# Results of a calculation of bulk moduli for crystals that contain chromium

In a series of unnamed-code calculations with LDA, the bulk moduli were determined for 10 crystals that contain chromium, and the table summarizes the outcome. The mean atomic mass is included for comparison. It follows from the formula and is not an outcome of the calculations.

| crystal | bulk modulus (GPa) | mean atomic mass (u) |
|---|---|---|
| CrCl2 (Pnnm) | 43 | 41 |
| HgCr2O4 (spinel) | 196 | 53 |
| AlCr2C (P6_3/mmc) | 213 | 36 |
| Cr2GaC (P6_3/mmc) | 216 | 46 |
| Cr2AlB2 (Cmmm) | 254 | 31 |
| Cr2C (P-3m1) | 289 | 39 |
| CrN (R-3m) | 297 | 33 |
| Cr3PdN (Pm-3m) | 305 | 55 |
| Cr3Ru (Pm-3n) | 308 | 64 |
| CrN (P-6m2) | 412 | 33 |

Within the table, CrN (P-6m2) has the highest bulk modulus, at 412 GPa, while CrCl2 has the lowest, at 43 GPa. Sorting the crystals by mean atomic mass does not bring their bulk modulus into any recognizable order. The mean bulk modulus amounts to 338 GPa among the 3 crystals that contain nitrogen and to 217 GPa among the remaining ones.